Listed here are 12 tellurium-doped crystals together with their distance to the site's neighbours, change in volume per atom and substitution energy, which were computed with PBE using VASP.

```
crystal     crystal structure                                                                defect  mean distance to neighbours (Å)  change in volume (%)  substitution energy (eV)
Al3AsN2                  Imm2                                            Te-doped, cell of 30 atoms                           2.6890                  1.51                       1.1
Ga2SbAs                  Pmm2                                            Te-doped, cell of 24 atoms                           2.7860                  3.67                       0.4
AlP               zinc blende                                            Te-doped, cell of 32 atoms                           2.7045                  1.80                       1.5
Mg2SnPb3S6               P3m1                                            Te-doped, cell of 36 atoms                           3.1249                  1.78                       0.9
MoP                   WC type  Te-doped, −0.8% biaxial strain in the (0001) plane, cell of 36 atoms                           2.5950                  1.15                       3.3
Na2Re2AsP                P4mm     Te-doped, +3% biaxial strain in the (001) plane, cell of 24 atoms                           2.6951                  1.74                       1.1
GaAs              zinc blende                                            Te-doped, cell of 32 atoms                           2.7348                  2.94                       0.8
NiAsSe                  P2_13                                            Te-doped, cell of 24 atoms                           2.5636                  1.71                       0.4
Nb4AsP3                  Pmm2                                            Te-doped, cell of 32 atoms                           2.7069                  1.38                       1.3
Mg2PCl                    R3m                                            Te-doped, cell of 28 atoms                           2.8151                  3.22                       1.1
AgBiS                    Pnma                                            Te-doped, cell of 24 atoms                           2.8144                  2.52                       0.1
NbCu3Se4                P-43m                                            Te-doped, cell of 32 atoms                           2.6234                  0.87                       0.5
```

Of all the crystals in the table, Te-doped Mg2SnPb3S6 shows the largest distance to the site's neighbours (3.1249 Å) and Te-doped NiAsSe the smallest (2.5636 Å). There is a general tendency for the distance to the site's neighbours to be larger in crystals whose change in volume per atom is larger. The tendency does not hold for every pair. Te-doped Ga2SbAs has the larger change in volume per atom (3.67 % against 1.78 % for Te-doped Mg2SnPb3S6), yet its distance to the site's neighbours of 2.7860 Å is smaller than that of Te-doped Mg2SnPb3S6, at 3.1249 Å.